Using the unnamed code with r2SCAN, we calculated the volume per atom and band gap of 14 crystals of space group R3m that contain oxygen, and the results are collected in the table.

```
crystal    volume per atom (Å³)  band gap (eV)
LiTiO2                    9.283           0.00
NaTiO2                   10.576           0.00
LiAgO                    11.857           0.00
Na2V2S3O3                14.616           0.00
BaTa3O6                  12.437           0.00
InGaZnO4                 11.645           1.77
GaInO3                   11.510           2.07
ZrHf2TiO8                10.446           2.33
ZrHf2GeO8                10.406           2.81
RbNbO3                   13.717           3.05
Lu2O3                    14.173           3.20
RbIO3                    18.732           3.23
K2BrClO6                 16.640           4.84
LiHO                      7.600           5.59
```

In this set, knowing the band gap of a crystal says little about its volume per atom. Lu2O3 and RbIO3 have nearly the same band gap (3.20 eV and 3.23 eV) but clearly different volume per atom: 14.173 Å³ against 18.732 Å³. Averaged over the 3 crystals that contain lithium, the volume per atom is 9.580 Å³. For the rest, it is 13.173 Å³.